I ran MACE-MPA-0 calculations in MACE for 10 crystals of three elements. The table gives the resulting volume per atom, Debye temperature and bulk modulus for each of them.

| crystal | structure | volume per atom (Å³) | elastic Debye temperature (K) | bulk modulus (GPa) |
|---|---|---|---|---|
| Pt2WMo | Pmm2 | 15.3 | 367 | 310.6 |
| HfCrC2 | R-3m | 10.2 | 599 | 267.8 |
| HfTi2N3 | P2/m | 10.4 | 625 | 255.6 |
| TaNbP2 | Pc | 15.5 | 489 | 214.1 |
| Ti2FePt3 | R-3m | 15.8 | 351 | 198.1 |
| Th2CoN3 | Immm | 14.2 | 368 | 185.0 |
| MnCoSn2 | P2/m | 18.1 | 338 | 88.6 |
| InBP2 | R3m | 18.3 | 292 | 71.6 |
| MnHgS2 | Cm | 24.7 | 177 | 46.5 |
| AlBiSe3 | R3c | 25.7 | 166 | 45.0 |

- I see a tendency for volume per atom and Debye temperature to move in opposite directions, with some exceptions.
- Not every pair fits. The Debye temperature of HfTi2N3 is higher than that of HfCrC2 (625 K against 599 K), although the volume per atom of HfTi2N3 is larger (10.4 Å³ against 10.2 Å³).
- No crystal in the table has a Debye temperature above that of HfTi2N3 (625 K) or below that of AlBiSe3 (166 K).